For 14 crystals that contain vanadium, the volume per atom and density were calculated with HISS using the unnamed code, and the results are collected in the table below. The mean atomic mass in the table is not a calculated result but follows directly from the chemical formula.

```
crystal   structure  volume per atom (Å³)  mean atomic mass (u)  density (g/cm³)
VW2          I4/mmm                14.700                 139.5            15.76
Ta3VC4        Pm-3m                10.436                  80.2            12.77
V6SnPb         Pm-3                14.856                  78.9             8.82
Nb2V         I4/mmm                16.321                  78.9             8.03
V3Sn          Pm-3n                14.627                  67.9             7.71
TaVC2        P4/mmm                 9.889                  64.0            10.74
V12AlSn3       Fm-3                14.374                  62.2             7.18
V6SiSn         Pm-3                13.583                  56.6             6.91
V12Al3Sn       Fm-3                13.775                  50.7             6.11
LuVO4      I4_1/amd                12.658                  48.3             6.34
TaV3C4        Pm-3m                 9.256                  47.7             8.56
V2WO6      P4_2/mnm                10.516                  42.4             6.70
TiVO4        Pmn2_1                10.865                  27.1             4.15
ScVO4      I4_1/amd                11.533                  26.6             3.84
```

Crystals with a higher density generally have a higher mean atomic mass as well, although the trend is not without exceptions. The tendency does not hold for TaV3C4 and V12AlSn3. The density is 8.56 g/cm³ for TaV3C4 and 7.18 g/cm³ for V12AlSn3, while the mean atomic mass is 47.7 u and 62.2 u respectively, so the mean atomic mass of TaV3C4 is lower. V12AlSn3 is the less dense of the two even though its atoms are heavier. The reason is that they take up more room, with a volume per atom of 14.374 Å³ against 9.256 Å³ for TaV3C4.